**Calculated band gaps for crystals of space group Cm**

We ran HSE06@PBE calculations in GPAW on 9 crystals of space group Cm, and what you see in the table are the resulting band gaps. Just so it's clear, the relaxation of the structures was done earlier, with PBE. Keep in mind that the mean atomic mass comes from the formula, not from the calculations.

| crystal | band gap (eV) | mean atomic mass (u) |
|---|---|---|
| AlGaIn3P5 | 1.64 | 60 |
| K8Ag2Au2Bi3Sb | 1.45 | 104 |
| YAlN2 | 2.88 | 36 |
| ZnBeO2 | 4.45 | 27 |
| YGa3N4 | 2.29 | 44 |
| AlGa3In2N6 | 2.06 | 46 |
| Ge2SnTe2S | 0.92 | 92 |
| Al5GaAs4P2 | 2.09 | 47 |
| MgCd5O6 | 1.36 | 57 |

A crystal with a higher mean atomic mass here usually has a smaller band gap, though it isn't a strict rule. Against the trend, AlGaIn3P5 has a higher mean atomic mass than MgCd5O6, 60 u against 57 u, and a band gap that is larger, 1.64 eV against 1.36 eV. Among these crystals, ZnBeO2 has the largest band gap, 4.45 eV, while Ge2SnTe2S has the smallest, 0.92 eV.